Listed are 9 crystals of space group P2_1 that contain platinum together with their density, lattice parameter c and lattice parameter b. The values were calculated in UPET 0.3.1 with PET-OMat-S.

```
crystal   density (g/cm³)  c (Å)   b (Å)
Al2NiPt             9.346  4.777  4.8000
Al2CoPt             9.428  4.766  4.7840
CoPtSi2            10.045  4.770  4.6878
FePtSi2            10.076  4.665  4.6928
PdPtSiGe           10.112  5.838  4.6354
MnPtSiGe           10.290  5.192  4.6713
Pt2BiP3            10.441  6.050  6.0426
FePtGe2            11.114  5.152  4.7198
Pt4Si3Ge           12.354  7.353  5.9845
```

The lattice parameter c ranges from 4.665 Å for FePtSi2 to 7.353 Å for Pt4Si3Ge. In general, a higher density goes together with a larger lattice parameter c in this set, although the relation is not strict. The tendency does not hold for FePtSi2 and Al2NiPt. With a density of 10.076 g/cm³, FePtSi2 exceeds Al2NiPt (9.346 g/cm³) in this respect, but its lattice parameter c of 4.665 Å is smaller than that of Al2NiPt, which is 4.777 Å.